For 10 crystals of space group P4/mmm that contain copper, I ran PBEsol calculations in the unnamed plane-wave code and collected the elastic constant C13, longitudinal speed of sound and minimum optical phonon frequency in the table below.

| crystal | C13 (GPa) | longitudinal speed of sound (km/s) | min. optical phonon at Γ (cm⁻¹) |
|---|---|---|---|
| MgZn2Cu | 73 | 4.49 | 129 |
| Ta3Co2Cu | 185 | 4.63 | 76 |
| Cu2AgRh | 168 | 4.72 | 37 |
| TaCuIr2 | 241 | 5.03 | 96 |
| Ti2CuW | 117 | 5.04 | 144 |
| Ti3Cu2Mo | 126 | 5.50 | 98 |
| Ti5Cu3 | 126 | 5.82 | 85 |
| Al5FeCu4 | 126 | 6.14 | 85 |
| Al5CuRuW | 98 | 6.45 | 111 |
| Al2CuRu | 125 | 6.50 | 145 |

MgZn2Cu sits at the low end with an elastic constant C13 of 73 GPa, and TaCuIr2 at the high end with 241 GPa. The minimum optical phonon frequency and the elastic constant C13 tend to move in opposite directions in this table. An exception to this is TaCuIr2 compared with Cu2AgRh. Its minimum optical phonon frequency is higher (96 cm⁻¹ against 37 cm⁻¹), and still its elastic constant C13 (241 GPa) is higher than that of Cu2AgRh (168 GPa). A further exception is Al2CuRu compared with MgZn2Cu. Its minimum optical phonon frequency is higher (145 cm⁻¹ vs. 129 cm⁻¹), while its elastic constant C13 is higher (125 GPa vs. 73 GPa).